For 9 crystals that contain rhenium, the Fermi velocity, elastic constant C11 and transverse speed of sound listed here were obtained from calculations with PBEsol, carried out in VASP.

| crystal | structure | mean Fermi velocity (×10⁵ m/s) | C11 (GPa) | transverse speed of sound (km/s) |
|---|---|---|---|---|
| Re2Si | I4/mmm | 6.515 | 555.96 | 3.104 |
| TiRe | CsCl type | 6.261 | 388.62 | 2.550 |
| Mn2ReSi | Heusler | 2.776 | 440.25 | 3.159 |
| LuAlNiRe | F-43m | 3.982 | 199.86 | 1.974 |
| Pt3Re | I4/mmm | 5.204 | 481.59 | 2.678 |
| ReO3 | ReO3 type | 8.620 | 659.26 | 4.224 |
| TaRe2 | I4/mmm | 6.389 | 505.47 | 2.708 |
| V2ReW | Heusler | 6.997 | 496.74 | 2.967 |
| TiTaRe2 | P4mm | 5.541 | 410.27 | 2.629 |

In general, a higher Fermi velocity is accompanied by a higher elastic constant C11, though the relation is not strict. Compare TiRe and Mn2ReSi: the Fermi velocity is higher for TiRe (6.261 ×10⁵ m/s against 2.776 ×10⁵ m/s), whereas the elastic constant C11 of TiRe is lower (388.62 GPa against 440.25 GPa). This does not follow the tendency.